**Table of lattice parameter b and mean nearest-neighbour distance for crystals of space group P2 that contain oxygen**

Listed are 18 crystals of space group P2 that contain oxygen with their lattice parameter b and mean nearest-neighbour distance, each calculated with rigid-ion Morse in LAMMPS.

```
crystal       b (Å)  mean nearest-neighbour distance (Å)
ZrSn3O8      5.7432                                2.030
GeSn3O8      5.6173                                1.954
ZrTi3O8      5.5786                                1.924
SiSn3O8      5.5969                                1.909
ZrTi2GeO8    5.3797                                1.898
Ti3GeO8      5.4787                                1.893
ZrTiGe2O8    5.3234                                1.864
Ge3SnO8      5.4227                                1.859
TiGe3O8      5.3853                                1.857
SiGe3O8      5.3292                                1.804
SiGe2SnO8    5.4827                                1.786
Li2ZnGe2O6   6.0732                                1.776
ZrSiSnO6     6.5005                                1.753
Si2GeSn3O12  5.4859                                1.708
ZrSiGeO6     6.2364                                1.685
Zr2TiSi3O12  5.9061                                1.668
TiSiGeO6     5.9676                                1.661
SiGeO4       5.1255                                1.631
```

No clear relation between mean nearest-neighbour distance and lattice parameter b emerges from the table. The mean nearest-neighbour distance ranges from 1.631 Å for SiGeO4 to 2.030 Å for ZrSn3O8.